Calculations with WC in Quantum ESPRESSO 7.5 provide the minimum direct gaps of the 13 crystals of three elements compiled below. The crystal structures had been relaxed beforehand with PBEsol. The column for mean atomic mass is derived from the formula and does not depend on the calculations.

\begin{tabular}{lrrr}
\hline
crystal & structure & mean atomic mass (u) & minimum direct gap (eV) \\
\hline
TaVO5 & P2\_1/m & 44.6 & 1.77 \\
Ag3AsS3 & R3c & 70.7 & 1.38 \\
ZrHfO4 & P-4m2 & 55.6 & 4.33 \\
SrZrN2 & R-3m & 51.7 & 0.66 \\
SnSiO4 & Cmmm & 35.1 & 2.05 \\
LaSb3O8 & Cm & 52.7 & 2.29 \\
ZrTiO4 & Pmma & 33.8 & 2.22 \\
Ba2SnO4 & I4/mmm & 65.3 & 3.05 \\
Mg3Zn5O8 & Cm & 33.0 & 1.43 \\
ZnWO4 & P2/c & 52.2 & 2.86 \\
ZrTiO4 & P-4m2 & 33.8 & 2.46 \\
SiGeO4 & P-42\_1m & 27.5 & 2.94 \\
ZrHfO4 & Cmmm & 55.6 & 3.62 \\
\hline
\end{tabular}

The minimum direct gap of ZrHfO4 (P-4m2), 4.33 eV, is the largest minimum direct gap in the set. At the other end lies SrZrN2, with 0.66 eV. Sorting the crystals by minimum direct gap does not produce any clear ordering in mean atomic mass.